Crystals of space group Pm that contain oxygen: mean nearest-neighbour distance and density

Calculations with rigid-ion Morse in LAMMPS give the mean nearest-neighbour distance and density of 10 crystals of space group Pm that contain oxygen, collected in the table below. Unlike the other columns, the mean atomic mass needs no calculation, since the formula alone fixes it.

```
crystal       mean nearest-neighbour distance (Å)  density (g/cm³)  mean atomic mass (u)
SiGeSn2O8                                  1.8836              6.2                 38.84
MgZnSn2O6                                  2.0161              6.0                 42.31
Mg3ZnSn2O8                                 2.0143              5.4                 35.98
BaCaZr2O6                                  2.2158              5.2                 45.59
MgZn3O4                                    1.9635              5.0                 35.56
Mg2GeSnO6                                  1.9015              4.9                 33.59
CaZn3O4                                    1.9874              4.8                 37.53
MgZnO2                                     1.9682              4.3                 30.42
Li4Zn2SiGeO8                               1.7799              3.8                 24.20
ZrTi3O8                                    1.8627              2.8                 30.23
```

By and large, the higher the mean atomic mass, the higher the density. The tendency has exceptions, among them BaCaZr2O6 and SiGeSn2O8. Although the mean atomic mass of BaCaZr2O6 is higher, at 45.59 u against 38.84 u, its density is lower: 5.2 g/cm³ against 6.2 g/cm³. Despite the heavier atoms of BaCaZr2O6, its density falls below that of SiGeSn2O8. The reason is that each of its atoms takes up 14.48 Å³, compared with 10.37 Å³ for SiGeSn2O8. The 4 crystals that contain tin have a mean density of 5.6 g/cm³, the others one of 4.3 g/cm³. In mean atomic mass, MgZnO2 and ZrTi3O8 hardly differ (30.42 u and 30.23 u), yet the density of MgZnO2 is 4.3 g/cm³ while that of ZrTi3O8 is 2.8 g/cm³. Looking at density alone, SiGeSn2O8 leads with 6.2 g/cm³, and ZrTi3O8 trails with 2.8 g/cm³.